Here we look at 9 point defects in crystals that contain ruthenium. Their change in volume per atom and distance to the site's neighbours, as listed below, are results of calculations with MACE-MPA-0, performed in MACE.

```
crystal     crystal structure                                            defect  change in volume (%)  mean distance to neighbours (Å)
BaSrRu2O6                Amm2                         N-doped, cell of 30 atoms                 0.098                             1.81
ScRu                CsCl type                        Ta-doped, cell of 32 atoms                -0.331                             2.71
TaRuSb           half-Heusler                        Ir-doped, cell of 24 atoms                 0.160                             2.70
Al6Cu2Ru                P-3m1                        Pd-doped, cell of 36 atoms                 0.070                             2.57
Ti2NbAlRu4               R-3m                        Pb-doped, cell of 32 atoms                 1.538                             2.90
Al2CoRu                  R-3m                        Zn-doped, cell of 32 atoms                 1.229                             2.75
TiRu                CsCl type                                          6.25% Mn                -0.466                             2.68
AgPtRu2                  P3m1                                          16.7% Au                 2.257                             2.86
Al3NiRu2                 Cmmm  25% Au, +0.75% biaxial strain in the (001) plane                 1.387                             2.78
```

There is a general tendency for the change in volume per atom to be larger where the distance to the site's neighbours is larger. The trend does not hold for Ta-doped ScRu and N-doped BaSrRu2O6. Although the distance to the site's neighbours of Ta-doped ScRu is larger (2.71 Å compared with 1.81 Å), its change in volume per atom of -0.331 % is smaller than the 0.098 % of N-doped BaSrRu2O6. Of the crystals in the table, AgPtRu2 with 16.7% Au has the largest change in volume per atom, 2.257 %, and TiRu with 6.25% Mn has the smallest, -0.466 %. The crystals Ta-doped ScRu and Zn-doped Al2CoRu agree closely in distance to the site's neighbours (2.71 Å against 2.75 Å) but differ markedly in change in volume per atom (-0.331 % against 1.229 %).